# Calculated density of states near the Fermi level and work function of films that contain nitrogen

Calculated density of states near the Fermi level and work function are given for 9 films that contain nitrogen, using LDA as implemented in VASP 6.6.1. The structures used here come from relaxations with PBEsol.

| crystal | crystal structure | film | DOS within 0.2 eV of the Fermi level (states/eV per atom) | work function (eV) |
|---|---|---|---|---|
| ZrHfN2(001) | I4_1/amd | 9.0 Å | 0.405 | 2.46 |
| TaNbN(100) | P4/nmm | 6.2 Å | 0.814 | 3.92 |
| ZrNbCN(110) | P4/mmm | 6.7 Å | 0.442 | 3.21 |
| TaMo3N4(10-10) | – | 7 Å, N at the surface | 0.565 | 4.86 |
| Ta2VN3(10-11) | P-62m | 7.2 Å | 0.518 | 4.20 |
| NbCrN(100) | P4/nmm | 6.0 Å | 0.832 | 4.21 |
| Ca2N(11-20) | R-3m | 10.7 Å | 0.368 | 2.52 |
| Re3N(11-20) | P-6m2 | 7.0 Å | 0.794 | 5.03 |
| Hf6CN5(100) | C2/m | 20.3 Å | 0.265 | 2.61 |

Across the set, density of states near the Fermi level spans 0.265 states/eV per atom (Hf6CN5(100)) to 0.832 states/eV per atom (NbCrN(100)). The data show a tendency for work function to be larger where density of states near the Fermi level is higher. An exception is ZrHfN2(001), whose density of states near the Fermi level of 0.405 states/eV per atom exceeds that of Hf6CN5(100) (0.265 states/eV per atom), yet whose work function (2.46 eV) is smaller than that of Hf6CN5(100) (2.61 eV).